The values in this table are electron affinity and minimum direct gap for 14 films with (001) faces that contain oxygen, calculated in VASP at the r2SCAN level. All structures used here come from an earlier relaxation with PBEsol.

```
crystal         crystal structure                    film  electron affinity (eV)  minimum direct gap (eV)
CO2(001)                 P4_12_12                   5.6 Å                    3.49                    6.128
AlHO2(001)                   Pa-3                  11.9 Å                    2.29                    5.028
MgO(001)                rock salt                  16.8 Å                    1.13                    4.346
CaMgO4(001)                P2_1/c                  10.3 Å                    1.12                    3.810
Mg2ZnO3(001)               I4/mmm                   6.3 Å                    2.01                    3.739
Si5S2O8(001)                    –   9 Å, S at the surface                    3.95                    3.453
ZnO(001)                rock salt                  12.8 Å                    3.87                    2.884
CaTiO3(001)                  Pnma                   8.0 Å                    3.69                    2.710
ZrHfO4(001)                  P2_1                  10.5 Å                    1.19                    2.693
Mg3Zn2O5(001)                Immm                  22.5 Å                    2.55                    1.882
SiGeO4(001)               P-42_1m                  16.7 Å                    5.21                    1.498
SnO2(001)                  rutile                   4.8 Å                    5.61                    1.168
GeO2(001)                       –  7 Å, Ge at the surface                    6.27                    1.149
Ge3Sn2O10(001)                  –  7 Å, Sn at the surface                    5.28                    0.601
```

The largest minimum direct gap in the table belongs to CO2(001) (6.128 eV), and the smallest to Ge3Sn2O10(001) (0.601 eV). In most cases, a crystal whose minimum direct gap is larger has an electron affinity that is smaller. An example that does not fit is CO2(001) against ZrHfO4(001): 6.128 eV against 2.693 eV in minimum direct gap, but 3.49 eV against 1.19 eV in electron affinity, so the electron affinity of CO2(001) is larger. Mg3Zn2O5(001) and Si5S2O8(001) break the pattern as well. Although Si5S2O8(001) has the larger minimum direct gap (3.453 eV, compared with 1.882 eV for Mg3Zn2O5(001)), its electron affinity of 3.95 eV is larger than the 2.55 eV of Mg3Zn2O5(001). The 3 crystals that contain germanium have a mean minimum direct gap of 1.083 eV, while the rest average 3.440 eV. CaTiO3(001) and ZrHfO4(001) have nearly the same minimum direct gap (2.710 eV and 2.693 eV), but their electron affinities differ clearly, at 3.69 eV and 1.19 eV.